optB86b-vdW calculations in VASP supply the electron affinity, band gap and ionisation energy for the 7 films that contain lead of this table. The geometries used here had been relaxed with r2SCAN.

```
crystal	crystal structure	film	electron affinity (eV)	band gap (eV)	ionisation energy (eV)
Sn2Pb3S5(010)	C2/m	11.7 Å	3.30	1.198	4.50
SnPb2Se3(100)	I4/mmm	8.6 Å	3.90	0.842	4.74
PbTe(010)	NiAs type	15.5 Å	4.42	0.433	4.85
Pb3Se2S(11-20)	P-3m1	4.3 Å	3.37	1.510	4.88
PbF2(001)	P4_12_12	6.0 Å	2.04	4.110	6.15
PbHBrO(100)	Pnma	10.9 Å	3.90	2.791	6.69
PbO2(110)	rutile	7.1 Å	7.40	0.359	7.76
```

Of the crystals listed, PbF2(001) has the largest band gap, at 4.110 eV, and PbO2(110) the smallest, at 0.359 eV. Crystals with a larger electron affinity tend to have a smaller band gap, though not in every case. PbHBrO(100) runs against this: its electron affinity is larger than that of Sn2Pb3S5(010) (3.90 eV against 3.30 eV), yet its band gap is larger (2.791 eV against 1.198 eV).